**Comparing point defects in crystals that contain silicon by maximum atomic spin moment and density of states near the Fermi level**

Here are 8 point defects in crystals that contain silicon with their maximum atomic spin moment and density of states near the Fermi level. Every value comes from an LDA calculation run in GPAW 26.7.0. Before these calculations, the structures had been relaxed with PBEsol.

```
crystal      crystal structure                                          defect  max. spin moment of an atom (μB)  DOS within 0.4 eV of the Fermi level (states/eV per atom)
SiGe2C                    P3m1                      Mn-doped, cell of 32 atoms                               3.5                                                       0.18
Ti3Co3SiGe2              P-62m                                        16.7% Ru                               0.1                                                       0.78
Nb3Co3Si2Ge                P-6                                          25% Ga                               0.0                                                       0.89
WSiC2                     P3m1                                          25% Fe                               1.5                                                       0.37
CoSi                 CsCl type                                        6.25% Pt                               0.2                                                       0.82
MnAg2SiO4                P-3m1  25% Pb, +3% biaxial strain in the (0001) plane                               2.6                                                       0.25
Mn3Si                    Fm-3m                                        16.7% Co                               2.1                                                       0.79
MoSiC2                   P-4m2                                          25% Cr                               1.8                                                       0.59
```

Here maximum atomic spin moment and density of states near the Fermi level pull in opposite directions. Where the maximum atomic spin moment is larger, the density of states near the Fermi level is usually lower. Not every crystal fits. Mn3Si with 16.7% Co has a maximum atomic spin moment of 2.1 μB and WSiC2 with 25% Fe one of 1.5 μB, so the maximum atomic spin moment of Mn3Si with 16.7% Co is larger. Yet the density of states near the Fermi level of Mn3Si with 16.7% Co is higher: 0.79 states/eV per atom against 0.37 states/eV per atom.